# Crystals that contain cadmium: calculated elastic constant C33, Young's modulus and formation energy

For 9 crystals that contain cadmium, the elastic constant C33, Young's modulus and formation energy were calculated with SevenNet-l3i5 in SevenNet 0.13.0. The results are given in the following table.

```
crystal               C33 (GPa)  Young's modulus (GPa)  formation energy (eV/atom)
In2CdSiO6 (R-3)           223.4                    169                     -1.6844
CdAuSn2 (P-6m2)            65.0                     20                     -0.0674
Mg2Cd2SeS3 (P3m1)          79.5                     44                     -0.9999
Cd4Hg2TeSe5 (P3m1)         67.2                     33                     -0.4623
CdPtPb (P4/nmm)            92.7                     44                     -0.2014
GaInCd2O5 (P6_3/mmc)      223.1                     82                     -1.3742
Cd2TeS (P4/mmm)           106.3                     67                     -0.3344
ZnCdCuO3 (P3m1)           157.5                     50                     -0.9019
CdHgTeS (P3m1)             62.0                     29                     -0.2879
```

The formation energy ranges from -1.6844 eV/atom for In2CdSiO6 to -0.0674 eV/atom for CdAuSn2. In general, crystals with a higher Young's modulus have a lower formation energy, although the relation is not strict. This does not hold for Cd2TeS and Mg2Cd2SeS3. The Young's modulus is 67 GPa for Cd2TeS and 44 GPa for Mg2Cd2SeS3, whereas the formation energy is -0.3344 eV/atom for Cd2TeS and -0.9999 eV/atom for Mg2Cd2SeS3, so that the formation energy of Cd2TeS is higher. Averaged over the 3 crystals that contain oxygen, the formation energy is -1.3202 eV/atom. For the others, the average is -0.3922 eV/atom.